Change in volume per atom and distance to the site's neighbours of point defects in crystals that contain silver

The table lists the change in volume per atom and distance to the site's neighbours of 15 point defects in crystals that contain silver, calculated with PET-OMat-S in UPET.

| crystal | crystal structure | defect | change in volume (%) | mean distance to neighbours (Å) |
|---|---|---|---|---|
| AgAu | R-3m | 12.5% Zn | -1.04 | 2.91 |
| AgAu3 | Cu3Au type | Cu-doped, cell of 32 atoms | -1.00 | 2.88 |
| AgPt3 | Cu3Au type | Zn-doped, cell of 32 atoms | -0.67 | 2.79 |
| NaSc2AgTe2Se2 | P4/mmm | Zn-doped, cell of 32 atoms | -0.40 | 2.82 |
| ZnAg2GeSe4 | I-4 | As-doped, cell of 32 atoms | -0.17 | 2.49 |
| Nb2Ag2N3F3 | C2 | 12.5% Co | -0.09 | 2.20 |
| Ba2NaCu2AgO4 | P-1 | Pd-doped, cell of 30 atoms | 0.18 | 2.04 |
| Zn2InAgSe4 | Cm | Sn-doped, cell of 32 atoms | 0.52 | 2.67 |
| Li2NbAgS4 | P-42m | 6.25% Br | 0.69 | 2.82 |
| InAg3Au | R3m | 25% Hg, +1.5% biaxial strain in the (0001) plane | 0.99 | 2.99 |
| LiAg2 | P-3m1 | In-doped, cell of 27 atoms | 1.37 | 2.94 |
| ZnAg2I4 | Pmn2_1 | Hg-doped, cell of 28 atoms | 1.46 | 2.86 |
| ZnAg2 | I4/mmm | In-doped, cell of 27 atoms | 1.99 | 2.91 |
| AgHF2 | R-3m | Cl-doped, cell of 32 atoms | 3.63 | 1.76 |
| Cs2InAgBr6 | I4/mmm | Se-doped, cell of 30 atoms | 7.45 | 2.53 |

The largest change in volume per atom belongs to Se-doped Cs2InAgBr6 at 7.45 %, the smallest change in volume per atom to AgAu with 12.5% Zn at -1.04 %. In this table, distance to the site's neighbours and change in volume per atom show no clear relation. The change in volume per atom averages 2.99 % among the 3 crystals that contain indium and 0.50 % among the rest. As-doped ZnAg2GeSe4 and Se-doped Cs2InAgBr6 have nearly the same distance to the site's neighbours (2.49 Å and 2.53 Å) but clearly different change in volume per atom: -0.17 % against 7.45 %.